For this part of the report, 15 crystals that contain nitrogen were calculated with GLLB-SC in GPAW, and their minimum direct gaps are given in the table. The crystal structures used here had been relaxed beforehand with PBE. The column with the mean atomic mass was added from the formulas and was not an output of the calculations.

```
crystal            mean atomic mass (u)  minimum direct gap (eV)
Ge3Sn3N8 (R3)                        49                    1.452
Ge3Sn3N8 (P-6)                       49                    1.685
Ca3In2N4 (C2/c)                      45                    2.079
YInN2 (I4_1/amd)                     58                    2.273
ScAlN2 (P4/mmm)                      25                    2.331
Si3GeSnPbN8 (Pm)                     42                    2.345
ScGaN2 (C2/m)                        36                    2.807
Hf3N4 (I-43d)                        84                    3.759
HfSi2N4 (Cc)                         42                    3.916
ScAl2Ga3N6 (P3m1)                    33                    4.048
Ge2N2O (Imm2)                        38                    4.500
YAl3N4 (P3m1)                        28                    4.606
Ca2NCl (P-3m1)                       32                    4.757
KNO3 (R3m)                           20                    5.502
ScAl2N3 (Cm)                         23                    5.856
```

Crystals with a larger minimum direct gap tended to have a lower mean atomic mass. An exception to this was Ge2N2O: its minimum direct gap (4.500 eV) was larger than that of ScAlN2 (2.331 eV), but its mean atomic mass (38 u) was higher than that of ScAlN2 (25 u).